Here we gather the calculated surface energy and mean nearest-neighbour distance of 6 films with (100) faces that contain oxygen. Every value was obtained with MACE-MPA-0 using MACE.

| crystal | crystal structure | film | surface energy (J/m²) | mean nearest-neighbour distance (Å) |
|---|---|---|---|---|
| LaCuSO(100) | P4/nmm | 8.0 Å | 0.697 | 2.28 |
| SrCuPbO3(100) | Imm2 | 5.3 Å | 0.812 | 2.11 |
| HfO2(100) | P4_2/nmc | 9.0 Å | 1.409 | 2.07 |
| Ga2O3(100) | Pbcn | 3.7 Å | 1.199 | 1.92 |
| Ti4O5(100) | I4/m | 6.6 Å | 1.194 | 1.97 |
| HfTiO4(100) | C2/m | 5.0 Å | 1.082 | 1.98 |

The two ends of the table in mean nearest-neighbour distance are LaCuSO(100), with 2.28 Å, and Ga2O3(100), with 1.92 Å, the former having the largest mean nearest-neighbour distance and the latter the smallest mean nearest-neighbour distance. A general trend links the two properties, in that a larger mean nearest-neighbour distance usually comes with a lower surface energy. Compare HfO2(100) with Ti4O5(100): HfO2(100) has the larger mean nearest-neighbour distance, 2.07 Å against 1.97 Å, while its surface energy of 1.409 J/m² is higher than the 1.194 J/m² of Ti4O5(100).